**Crystals of space group Cmm2 compared by band gaps**

The table lists band gaps for 7 crystals of space group Cmm2, calculated at the LDA level with FLEUR. Geometries come from an earlier relaxation with r2SCAN. Unlike the other columns, the mean atomic mass is fixed by the formula alone. LDA usually gives band gaps smaller than measured.

| crystal | band gap (eV) | mean atomic mass (u) |
|---|---|---|
| HfGeSn2O8 | 1.79 | 51 |
| Zr2Ta5NbSi4 | 0.00 | 108 |
| TiGeSn2O8 | 1.71 | 40 |
| AlGaIn2As2P2 | 0.48 | 67 |
| Si2GeSnO8 | 2.48 | 31 |
| NbMo | 0.00 | 94 |
| ZrGeSn2O8 | 1.81 | 44 |

Down the group, the band gap shows no steady trend: TiGeSn2O8 1.71 eV, ZrGeSn2O8 1.81 eV, HfGeSn2O8 1.79 eV. Where the band gap is larger, the mean atomic mass is usually lower. Compared with TiGeSn2O8, HfGeSn2O8 has a larger band gap, 1.79 eV against 1.71 eV, but a higher mean atomic mass, 51 u against 40 u. Crystals that contain germanium (4 in total) average 1.95 eV in band gap, the others 0.16 eV.